# Log entry: formation energy, mean nearest-neighbour distance and density of crystals that contain lanthanum

For 8 crystals that contain lanthanum I ran PET-OMat-S calculations in UPET 0.3.1 to get the formation energy, mean nearest-neighbour distance and density. The values are in the table.

| crystal | structure | formation energy (eV/atom) | mean nearest-neighbour distance (Å) | density (g/cm³) |
|---|---|---|---|---|
| CsLaTi2Se6 | P-6m2 | −1.23 | 2.75 | 5.5 |
| LaFeS3 | cubic perovskite | −1.08 | 2.47 | 5.1 |
| LaCo2P2 | I4/mmm | −1.02 | 2.40 | 6.6 |
| LaNi2Si2 | I4/mmm | −0.78 | 2.51 | 6.4 |
| La2MgGe2 | P4/mbm | −0.77 | 2.89 | 5.7 |
| LaBi2 | Cmce | −0.70 | 3.22 | 9.2 |
| LaAl3Au | I4mm | −0.67 | 2.69 | 6.6 |
| La6AlPb | P4/mmm | −0.28 | 3.52 | 6.9 |

As a rough rule, a higher formation energy comes with a higher density in these crystals. One exception is La2MgGe2: its formation energy is higher than that of LaCo2P2 (−0.77 eV/atom against −1.02 eV/atom), yet its density is lower (5.7 g/cm³ against 6.6 g/cm³).